# Results for crystals of space group I4/mmm: Young's modulus and mean nearest-neighbour distance

The table lists the Young's modulus and mean nearest-neighbour distance of 10 crystals of space group I4/mmm, calculated with PET-OMAD-S in UPET 0.3.1.

```
crystal,Young's modulus (GPa),mean nearest-neighbour distance (Å)
Sn4Pb4TeSe3S4,61,2.962
K2Na3Cl5,30,2.815
NbPd3,232,2.743
Mg4Te2SeS,83,2.659
VRh8,413,2.616
Hf3CN2,411,2.251
YSc2N3,345,2.211
HfTa2Nb2N5,349,2.181
ZrTa2Nb2N5,335,2.181
TiTa2Nb2N5,364,2.139
```

- Where the mean nearest-neighbour distance is larger, the Young's modulus is mostly lower.
- The tendency does not hold for VRh8 and ZrTa2Nb2N5: the mean nearest-neighbour distance of VRh8 is larger (2.616 Å against 2.181 Å), but its Young's modulus, 413 GPa, is higher than that of ZrTa2Nb2N5, 335 GPa.
- At the extremes of Young's modulus stand VRh8 with 413 GPa and K2Na3Cl5 with 30 GPa.
- Among the crystals, 5 contain nitrogen. Their mean Young's modulus is 361 GPa, that of the others 164 GPa.
- The Young's modulus follows no single direction in the series TiTa2Nb2N5 364 GPa, ZrTa2Nb2N5 335 GPa, HfTa2Nb2N5 349 GPa, where one element moves down its group.